### Crystals with the fluorite structure that contain fluorine: calculated lattice parameter a, heat capacity at 300 K and elastic constant C12

The table below lists 6 crystals with the fluorite structure that contain fluorine together with their lattice parameter a, heat capacity at 300 K and elastic constant C12, all of which were calculated with PET-OMAD-S in UPET 0.3.1.

| crystal | a (Å) | isobaric heat capacity at 300 K (J/(K·mol of atoms)) | C12 (GPa) |
|---|---|---|---|
| BaF2 | 6.1571 | 24.2 | 49.36 |
| CaF2 | 5.4191 | 22.6 | 41.74 |
| PbF2 | 5.8991 | 26.1 | 53.62 |
| HgF2 | 5.5342 | 24.6 | 85.25 |
| CdF2 | 5.3903 | 23.3 | 71.22 |
| SrF2 | 5.7572 | 23.4 | 47.18 |

PbF2 stands out with a heat capacity at 300 K of 26.1 J/(K·mol of atoms), the highest in the table, while the heat capacity at 300 K of CaF2, at 22.6 J/(K·mol of atoms), is the lowest. On the whole, the lattice parameter a and the heat capacity at 300 K rise together: where the lattice parameter a is larger, the heat capacity at 300 K is mostly higher too, with some exceptions. Compare BaF2 with PbF2: BaF2 has the larger lattice parameter a, 6.1571 Å against 5.8991 Å, while its heat capacity at 300 K of 24.2 J/(K·mol of atoms) is lower than the 26.1 J/(K·mol of atoms) of PbF2. A clear group trend appears in CaF2 22.6 J/(K·mol of atoms), SrF2 23.4 J/(K·mol of atoms), BaF2 24.2 J/(K·mol of atoms): as one element is exchanged for its heavier neighbour in the same group, the heat capacity at 300 K grows at every step.